The table below collects the density and volume per atom for 9 crystals that contain cobalt, computed with PBE in VASP 6.6.1. The mean atomic mass column isn't a calculated result, since it simply follows from the formula.

| crystal | mean atomic mass (u) | density (g/cm³) | volume per atom (Å³) |
|---|---|---|---|
| CoBr (CsCl type) | 69.4 | 6.7 | 17.1 |
| Co2Te (antifluorite) | 81.8 | 8.7 | 15.7 |
| Ta2Co (I4/mcm) | 140.3 | 15.0 | 15.6 |
| GaCo (rock salt) | 64.3 | 7.7 | 13.9 |
| TiCo (P4/mmm) | 53.4 | 6.8 | 13.1 |
| Co2S (P6/mmm) | 50.0 | 6.4 | 12.9 |
| Al4Co3Ru (Im-3m) | 48.2 | 6.6 | 12.1 |
| AlCo (P4/mmm) | 43.0 | 6.2 | 11.6 |
| CoSi (CsCl type) | 43.5 | 6.7 | 10.8 |

- Most of the time, the crystal with the higher mean atomic mass is also the one with the larger volume per atom.
- Not every pair fits. With 140.3 u, Ta2Co has a higher mean atomic mass than CoBr (69.4 u), and still its volume per atom of 15.6 Å³ is smaller than that of CoBr, 17.1 Å³.
- Nothing in the table has a volume per atom above that of CoBr, 17.1 Å³, or below that of CoSi, 10.8 Å³.